**On the maximum atomic spin moment and density of states near the Fermi level of films that contain nickel**

The following table gives calculated values of the maximum atomic spin moment and density of states near the Fermi level for 11 films that contain nickel. All calculations were carried out with WC in SIESTA. Relaxation of the crystal structures had been carried out earlier, with PBEsol.

| crystal | crystal structure | film | max. spin moment of an atom (μB) | DOS within 0.2 eV of the Fermi level (states/eV per atom) |
|---|---|---|---|---|
| NiPd(001) | C2/m | 4.3 Å | 0.8 | 1.66 |
| Fe3NiP2(100) | Pmn2_1 | 7.0 Å | 2.5 | 0.82 |
| Fe2CoNi(110) | P4/mmm | 4.1 Å | 3.0 | 0.73 |
| Fe2NiPt(110) | Pmmm | 6.4 Å | 3.0 | 0.87 |
| Fe2Ni3Pt(110) | P4/mmm | 5.4 Å | 3.1 | 1.21 |
| Ni3Pd(110) | Pmmm | 6.2 Å | 0.8 | 1.79 |
| FeCo2Ni(100) | I-4m2 | 7.0 Å | 3.0 | 1.09 |
| NiPt2(0001) | CdI2 type | 12.9 Å | 0.9 | 1.50 |
| MnNi(110) | CsCl type | 8.1 Å | 3.8 | 0.63 |
| FeNi2(110) | I4/mmm | 7.0 Å | 3.1 | 1.04 |
| MnGaNi2(100) | I4/mmm | 7.5 Å | 4.1 | 0.71 |

Among the crystals of the table, Ni3Pd(110) had the highest density of states near the Fermi level, at 1.79 states/eV per atom, and MnNi(110) the lowest, at 0.63 states/eV per atom. In most cases, a crystal with a higher density of states near the Fermi level than another had a smaller maximum atomic spin moment. An exception was found in Fe2Ni3Pt(110) and Fe3NiP2(100). Although the density of states near the Fermi level was higher for Fe2Ni3Pt(110) (1.21 states/eV per atom) than for Fe3NiP2(100) (0.82 states/eV per atom), the maximum atomic spin moment of Fe2Ni3Pt(110) was larger: 3.1 μB against 2.5 μB.